For 13 crystals of space group R-3m, net spin moments per atom were calculated with revPBE using SIESTA. The results are listed below. The calculations used structures previously relaxed with PBE. The mean atomic mass needs no calculation. It is fixed by the formula.

| crystal | net moment per atom (μB) | mean atomic mass (u) |
|---|---|---|
| CaNi4O8 | 0.14 | 31.0 |
| NaCrSe2 | 0.75 | 58.2 |
| VMnN2 | 0.91 | 33.5 |
| Co2NiIr | 1.18 | 92.2 |
| Li2NbCr3O8 | 0.64 | 27.9 |
| CaCo4O8 | 0.15 | 31.1 |
| Li2NbV3O8 | 0.41 | 27.7 |
| CrAgSe2 | 0.75 | 79.5 |
| VAuO2 | 0.27 | 70.0 |
| LiMnO2 | 1.00 | 23.5 |
| Ni2Cu3Rh3 | 0.32 | 77.1 |
| FeCo2Ni | 1.63 | 58.1 |
| Li2NbFe3O8 | 1.03 | 28.7 |

In this table, net spin moment per atom and mean atomic mass show no clear relation. Of all entries, FeCo2Ni shows the largest net spin moment per atom and CaNi4O8 the smallest: 1.63 μB against 0.14 μB.